### Notes on band gaps of crystals that contain beryllium

This table holds the band gaps of 15 crystals that contain beryllium, calculated with PBE+D3 in GPAW. The geometries come from an earlier relaxation with PBEsol. Mean atomic mass is taken from the formula and is not an output of the runs.

```
crystal           structure  band gap (eV)  mean atomic mass (u)
Be2B           antifluorite           0.00                    10
Be2C           antifluorite           2.06                    10
BeO                P4_2/mnm           7.23                    13
BeS2                   Cccm           1.10                    24
Be2Ge          antifluorite           0.00                    30
BeSiAs2                 R3m           0.00                    47
Be4TeSe3              P-43m           3.71                    50
Zn4Be2Se3S3              Cm           2.26                    51
Be2TeSe               P-4m2           3.31                    56
BeGeAs2                 R3m           0.00                    58
Be4Te3Se              P-43m           2.96                    62
Zn4Be2Te2Se3S            Cm           1.07                    67
BeTe            zinc blende           3.01                    68
Zn4Be2Te3Se3             Cm           1.44                    75
BePbAs2                 R3m           0.00                    92
```

The 3 crystals that contain arsenic have a mean band gap of 0.00 eV, the others one of 2.35 eV. Set side by side, the mean atomic masses and band gaps of these crystals show no clear pattern.